Density of states near the Fermi level, volume per atom and formation energy of crystals of four elements

We start from a table of 9 crystals of four elements. The columns give the density of states near the Fermi level, volume per atom and formation energy, which were obtained from PBEsol calculations run in VASP. The mean atomic mass is not a result of the calculations. It follows directly from the chemical formula.

| crystal | structure | DOS within 0.2 eV of the Fermi level (states/eV per atom) | volume per atom (Å³) | mean atomic mass (u) | formation energy (eV/atom) |
|---|---|---|---|---|---|
| HfTiCr2N4 | P2/m | 0.2 | 9.395 | 48 | −1.27 |
| NaLaTi2Se6 | P4/mmm | 0.4 | 23.998 | 73 | −1.15 |
| LiTa2AgS6 | Cmmm | 0.2 | 19.391 | 67 | −0.69 |
| Sc2AlAuGe2 | Pmm2 | 0.4 | 17.598 | 77 | −0.61 |
| Al3NiCuRu | Amm2 | 0.5 | 13.002 | 51 | −0.37 |
| CoWSi2Ge2 | P4/mmm | 0.3 | 13.380 | 74 | −0.13 |
| SrTaZn4Sb4 | P2/m | 0.4 | 22.325 | 102 | −0.09 |
| AlIn4Sb4As | R-3m | 0.6 | 25.642 | 105 | 0.00 |
| AlIn4Sb4As | P4mm | 0.5 | 26.461 | 105 | 0.09 |

Of all the crystals listed, AlIn4Sb4As (P4mm) has the highest formation energy, 0.09 eV/atom, while HfTiCr2N4 has the lowest, −1.27 eV/atom. In most rows, the formation energy is higher when the mean atomic mass is higher. This is a tendency rather than a strict rule. A departure from this is found for NaLaTi2Se6 and Al3NiCuRu. Although the mean atomic mass of NaLaTi2Se6 is higher (73 u versus 51 u), its formation energy is lower (−1.15 eV/atom versus −0.37 eV/atom).